The values of maximum gap near the Fermi level and defect formation energy below were calculated, not measured. They cover 13 point defects in crystals that contain arsenic and were obtained with PBEsol in Quantum ESPRESSO 7.5.

\begin{tabular}{lrrrr}
\hline
crystal & crystal structure & defect & max. gap near the Fermi level (eV) & defect formation energy (eV) \\
\hline
Al6AsP5 & P-4m2 & P-on-As antisite, cell of 48 atoms & 1.321 & -0.32 \\
Al2Ga4As3P3 & Pm & Al-on-Ga antisite (next to 2 As and 2 P), cell of 24 atoms & 1.139 & -0.30 \\
Ga2AsP & R3m & P-on-As antisite (site 1 of 2), cell of 32 atoms & 0.982 & -0.20 \\
AlGa5As4P2 & Pm & P-on-As antisite (site 3 of 4), cell of 24 atoms & 0.966 & -0.21 \\
Li4Zn4As3P & P-43m & Li-on-Zn antisite, cell of 24 atoms & 0.933 & -0.15 \\
Al3Ga4As7 & C2 & O interstitial, cell of 29 atoms & 0.932 & -1.67 \\
Al2SbAs & Cm & As-on-Sb antisite (site 3 of 3), cell of 24 atoms & 0.754 & -0.68 \\
Cd2AsI & R3m & Cd-on-As antisite, cell of 28 atoms & 0.582 & 1.62 \\
AlInAs2 & Cm & In vacancy (site 2 of 3), cell of 23 atoms & 0.546 & 3.11 \\
AlBAsN & Cm & H interstitial, −1.5\% biaxial strain in the (10-10) plane, cell of 37 atoms & 0.390 & 0.70 \\
RbMg4ScAs4 & P2/m & Sc interstitial, cell of 31 atoms & 0.303 & 0.78 \\
Al4Ga2As5P & Cm & As-on-Al antisite (site 4 of 4), cell of 36 atoms & 0.223 & 2.23 \\
Ga2In2AsP3 & R3m & In-on-Ga antisite (next to 1 As and 3 P), cell of 32 atoms & 0.208 & 0.22 \\
\hline
\end{tabular}

As a tendency, a larger maximum gap near the Fermi level goes with a lower defect formation energy. The P-on-As antisite in Ga2AsP and the As-on-Sb antisite in Al2SbAs go against the tendency. The maximum gap near the Fermi level is larger for the P-on-As antisite in Ga2AsP, at 0.982 eV against 0.754 eV. Its defect formation energy is still higher, at -0.20 eV against -0.68 eV. The In vacancy in AlInAs2 and the In-on-Ga antisite in Ga2In2AsP3 are another exception. The In vacancy in AlInAs2 has the larger maximum gap near the Fermi level, at 0.546 eV against 0.208 eV. Yet its defect formation energy is higher, at 3.11 eV against 0.22 eV. The maximum gap near the Fermi level ranges from 0.208 eV for the In-on-Ga antisite in Ga2In2AsP3 to 1.321 eV for the P-on-As antisite in Al6AsP5. The defect energies refer to the pure elements as the source and sink of atoms. The defects carry no charge.